Crystals of three elements, band gaps

I ran HSE06@PBE calculations in GPAW for 9 crystals of three elements, and the table collects their band gaps. The crystal structures were relaxed with PBE before these calculations. The mean atomic mass is not a calculated result. It follows from the formula.

| crystal | structure | mean atomic mass (u) | band gap (eV) |
|---|---|---|---|
| CdPbTe2 | R3m | 143.7 | 1.417 |
| Cs2IBr | P4/mmm | 118.2 | 4.551 |
| HfPbO3 | cubic perovskite | 86.7 | 3.520 |
| Zn7HgSe8 | Pm | 80.6 | 1.538 |
| GeSeS | I2_12_12_1 | 61.2 | 2.795 |
| HgAs2O6 | P-31m | 49.6 | 2.170 |
| CsClO3 | Pmn2_1 | 43.3 | 6.971 |
| ZrGeO4 | P2/c | 38.0 | 5.209 |
| LiAsF6 | R-3 | 24.5 | 7.441 |

As a rule, the larger the band gap, the lower the mean atomic mass, although the trend is not strict. One case against the trend: for Cs2IBr the band gap is 4.551 eV and the mean atomic mass is 118.2 u, for HgAs2O6 the band gap is 2.170 eV and the mean atomic mass is 49.6 u. The larger band gap here comes with the higher mean atomic mass. Of all entries, LiAsF6 has the largest band gap, at 7.441 eV, and CdPbTe2 has the smallest, at 1.417 eV.